Crystals of space group I-4m2: calculated maximum zone-centre phonon frequency without LO shift and lattice parameter a

The following table summarises the maximum zone-centre phonon frequency without LO shift and lattice parameter a of 14 crystals of space group I-4m2, each calculated with PBEsol as implemented in ABINIT.

| crystal | max. phonon at Γ, no LO shift (cm⁻¹) | a (Å) |
|---|---|---|
| MgZn2Se2S | 339.16 | 3.9723 |
| AlSb2P3 | 423.79 | 3.8171 |
| AlGa2SbP2 | 411.78 | 4.0198 |
| In2BP3 | 603.30 | 3.7492 |
| Ga3SbAs2 | 248.47 | 4.1189 |
| AlGa2Sb3 | 325.57 | 4.3412 |
| HfGeO4 | 733.08 | 3.8068 |
| Zn2HgSe2S | 286.42 | 4.0122 |
| Zn2HgTe3 | 183.55 | 4.3873 |
| B3PN2 | 1036.01 | 2.7730 |
| Ga3As2P | 346.89 | 3.9538 |
| Zn2CdSe2S | 290.57 | 4.0032 |
| AlGa2AsP2 | 430.48 | 3.9104 |
| AlGa2P2N | 513.50 | 3.6425 |

The maximum zone-centre phonon frequency without LO shift is highest for B3PN2 (1036.01 cm⁻¹) and lowest for Zn2HgTe3 (183.55 cm⁻¹). Looking down the table, one sees that the lattice parameter a mostly runs opposite to the maximum zone-centre phonon frequency without LO shift: crystals with a higher maximum zone-centre phonon frequency without LO shift usually have a smaller lattice parameter a. The trend does not hold for AlGa2SbP2 and MgZn2Se2S. Although AlGa2SbP2 has the higher maximum zone-centre phonon frequency without LO shift of the two (411.78 cm⁻¹ against 339.16 cm⁻¹), its lattice parameter a is larger than that of MgZn2Se2S (4.0198 Å against 3.9723 Å). The 4 crystals that contain zinc have a mean maximum zone-centre phonon frequency without LO shift of 274.93 cm⁻¹, compared with 507.29 cm⁻¹ for the remaining crystals.